All values in the table come from PBE calculations in Quantum ESPRESSO 7.5, and they cover the mean nearest-neighbour distance and surface energy of 17 films with (11-20) faces that contain carbon.

| crystal | crystal structure | film | mean nearest-neighbour distance (Å) | surface energy (J/m²) |
|---|---|---|---|---|
| SiPbC2(11-20) | R3m | 5.1 Å | 1.87 | 0.9 |
| SnGeSiC(11-20) | P3m1 | 5.6 Å | 2.06 | 0.9 |
| TaC(11-20) | P6_3/mmc | 5.6 Å | 2.09 | 2.4 |
| LiBC(11-20) | P6_3/mmc | 6.9 Å | 1.73 | 2.8 |
| Ti4InSbC2(11-20) | P-6m2 | 8.0 Å | 2.27 | 1.8 |
| ZrC(11-20) | R3m | 8.2 Å | 2.06 | 1.8 |
| TaNbC(11-20) | P3m1 | 7.8 Å | 2.13 | 3.2 |
| ScVC2(11-20) | R-3m | 6.1 Å | 1.99 | 2.3 |
| Ti2CN(11-20) | P-3m1 | 9.0 Å | 2.05 | 3.0 |
| Nb2MoCN2(11-20) | P-6m2 | 4.4 Å | 2.09 | 2.6 |
| ZrNb3C4(11-20) | R-3m | 4.8 Å | 2.18 | 3.2 |
| Zr4CN3(11-20) | R-3m | 8.2 Å | 2.20 | 2.7 |
| ZrTaCN(11-20) | P3m1 | 7.9 Å | 2.14 | 2.9 |
| MoC(11-20) | WC type | 5.8 Å | 2.09 | 3.3 |
| GeSn3C2(11-20) | P3m1 | 7.6 Å | 2.25 | 0.7 |
| Nb2AlC(11-20) | P6_3/mmc | 4.7 Å | 2.28 | 2.5 |
| Si2GeC(11-20) | P3m1 | 6.9 Å | 2.00 | 0.3 |

For these crystals, the surface energy does not follow the mean nearest-neighbour distance in any obvious way. For ScVC2(11-20) and Si2GeC(11-20), a similar mean nearest-neighbour distance (1.99 Å, 2.00 Å) goes with a clearly different surface energy (2.3 J/m², 0.3 J/m²). Taking the 3 crystals that contain germanium, the mean surface energy is 0.6 J/m², against 2.5 J/m² for the rest. The highest surface energy belongs to MoC(11-20) (3.3 J/m²), while Si2GeC(11-20) has the lowest (0.3 J/m²).